Calculations with HSE06@PBE in GPAW 26.7.0 gave the maximum atomic spin moment and maximum gap near the Fermi level of the 12 point defects in crystals that contain indium listed here. The geometries used here came from an earlier relaxation with PBEsol.

| crystal | crystal structure | defect | max. spin moment of an atom (μB) | max. gap near the Fermi level (eV) |
|---|---|---|---|---|
| NaInF4 | R-3m | Cd-doped, cell of 24 atoms | 0.17 | 5.16 |
| AlGaInP3 | C2 | In vacancy (site 2 of 2), cell of 35 atoms | 0.13 | 1.63 |
| In2SiGeO7 | Cm | 16.7% Mg | 0.18 | 3.21 |
| AlInTeC | R3m | In vacancy, cell of 27 atoms | 0.23 | 1.15 |
| InF3 | R-3c | Pb-doped, −1.5% biaxial strain in the (0001) plane, cell of 32 atoms | 0.30 | 3.19 |
| Al2GaInN4 | Pm | In vacancy, cell of 31 atoms | 0.23 | 1.21 |
| AlGa2InO6 | Cm | Ga vacancy (4-fold site), cell of 29 atoms | 0.41 | 1.79 |
| Al3GaIn2N6 | Cm | C-doped, cell of 36 atoms | 0.16 | 1.51 |
| AlGaIn2N4 | Pc | In vacancy (site 2 of 2), cell of 31 atoms | 0.18 | 1.41 |
| InBiS3 | – | Sn-doped, sheet, cell of 35 atoms | 0.16 | 1.12 |
| In6TeSe3S2 | – | P-doped, sheet, cell of 36 atoms | 0.18 | 1.30 |
| In4Se3S | – | 6.25% Cd, sheet | 0.09 | 1.50 |

The maximum atomic spin moment ranged from 0.09 μB for In4Se3S with 6.25% Cd to 0.41 μB for the Ga vacancy in AlGa2InO6. In these data, the maximum gap near the Fermi level did not follow the maximum atomic spin moment in any recognisable way. Divided into the 3 crystals that contain sulfur and the remaining ones, the table gave mean values of maximum atomic spin moment of 0.14 μB and 0.22 μB.